For 13 crystals of space group Cmcm that contain fluorine, the table gives band gap on the k-point mesh and net spin moment per atom. The values come from r2SCAN calculations run in VASP. The crystal structures were relaxed beforehand with PBE+U. Zero stands for any gap under 0.1 eV. The mean atomic mass is not a calculated result. It follows from the formula.

```
crystal    mean atomic mass (u)  gap on the k-point mesh (eV)  net moment per atom (μB)
RbZrCoF7                   36.9                           1.7                     0.300
Ca3FeF8                    27.3                           1.2                     0.334
LiV2AgF8                   30.7                           1.3                     0.333
CsRbVF5                    45.5                           1.2                     0.250
ScNiF5                     28.4                           2.8                     0.000
K2VF6                      27.0                           0.8                     0.111
MnReO3F2                   46.7                           0.2                     0.000
CsRbCrF6                   42.7                           0.7                     0.222
CrTl2F5                    69.5                           2.6                     0.000
VReO3F2                    46.2                           0.0                     0.447
KHfMnF7                    40.6                           4.3                     0.500
Mg2FeOF4                   24.6                           1.1                     0.500
LiMn2O2F3                  25.7                           1.1                     0.000
```

The net spin moment per atom and the mean atomic mass of these crystals vary independently, as far as the table shows.